Fermi velocity and density of states near the Fermi level of crystals that contain tantalum

Calculated values of Fermi velocity and density of states near the Fermi level are reported here for 10 crystals that contain tantalum. They were obtained with the unnamed code at the HSE06 level. The structures employed here were taken from earlier relaxations performed with r2SCAN. The mean atomic mass listed in the table is not a calculated quantity but follows directly from the chemical formula.

```
crystal,mean Fermi velocity (×10⁵ m/s),mean atomic mass (u),DOS within 0.2 eV of the Fermi level (states/eV per atom)
TaPt3 (Cu3Au type),3.2,191.55,1.0
TaAu (P4/nmm),3.9,188.96,0.8
TiTaRu2 (Heusler),4.3,107.74,0.5
TaNbCN (Pmm2),4.5,74.97,0.4
TaAu2 (I4/mmm),5.1,191.63,0.5
TaCo2Mo (Cmmm),5.6,98.69,0.6
TaPd2 (I4/mmm),6.0,131.26,0.3
TaNi3 (I4/mmm),6.3,89.26,0.3
TaRh3 (Cu3Au type),7.0,122.42,0.3
TaIr3 (Cu3Au type),8.3,189.40,0.2
```

In most cases, a crystal whose Fermi velocity is higher has a density of states near the Fermi level that is lower. TaCo2Mo and TaNbCN provide a counterexample. The Fermi velocity of TaCo2Mo is higher (5.6 ×10⁵ m/s against 4.5 ×10⁵ m/s), but the density of states near the Fermi level of TaCo2Mo is higher (0.6 states/eV per atom against 0.4 states/eV per atom). The density of states near the Fermi level ranges from 0.2 states/eV per atom for TaIr3 to 1.0 states/eV per atom for TaPt3.